Calculations with SevenNet-l3i5 in SevenNet 0.13.0 provided the substitution energy and distance to the site's neighbours of the 12 bromine-doped crystals that contain sulfur listed here.

| crystal | crystal structure | defect | substitution energy (eV) | mean distance to neighbours (Å) |
|---|---|---|---|---|
| CuBS2 | I-42d | Br-doped, cell of 32 atoms | 0.97 | 2.2753 |
| NiPS | P2_13 | Br-doped, cell of 24 atoms | 1.05 | 2.3906 |
| TaInS2 | P-6m2 | Br-doped, cell of 36 atoms | 0.78 | 2.6219 |
| ZnS | wurtzite | Br-doped, cell of 36 atoms | 0.34 | 2.6462 |
| Nb2BiSbS4 | P-3m1 | Br-doped, cell of 32 atoms | 0.75 | 2.6620 |
| MgZnS2 | P-4m2 | Br-doped, +1.5% biaxial strain in the (001) plane, cell of 32 atoms | 0.51 | 2.6869 |
| Mg2SeS | P3m1 | Br-doped, cell of 32 atoms | 0.05 | 2.7304 |
| LiGaS2 | P-3m1 | Br-doped, cell of 36 atoms | -0.35 | 2.7955 |
| GaInSeS | – | Br-doped, sheet, cell of 36 atoms | -0.18 | 2.8044 |
| Cd6Te2Se3S | P3m1 | Br-doped, cell of 36 atoms | -0.62 | 2.9184 |
| Ag2HgGeTe3S | Cm | Br-doped, cell of 32 atoms | -0.33 | 2.9779 |
| GeBi2Te2S2 | – | Br-doped, sheet, cell of 28 atoms | -0.04 | 3.1772 |

The distance to the site's neighbours and the substitution energy tend to run in opposite directions: a larger distance to the site's neighbours usually comes with a lower substitution energy. Br-doped GeBi2Te2S2 and Br-doped LiGaS2 run against this tendency. The distance to the site's neighbours is 3.1772 Å for Br-doped GeBi2Te2S2 and 2.7955 Å for Br-doped LiGaS2, but the substitution energy of Br-doped GeBi2Te2S2, -0.04 eV, is higher than that of Br-doped LiGaS2, -0.35 eV. The largest distance to the site's neighbours belongs to Br-doped GeBi2Te2S2 (3.1772 Å). The smallest belongs to Br-doped CuBS2 (2.2753 Å). Of the crystals in the table, 3 contain tellurium. Their mean distance to the site's neighbours is 3.0245 Å, while the others average 2.6237 Å.

Energies of the neutral defects are referenced to the pure elements, with which atoms are exchanged.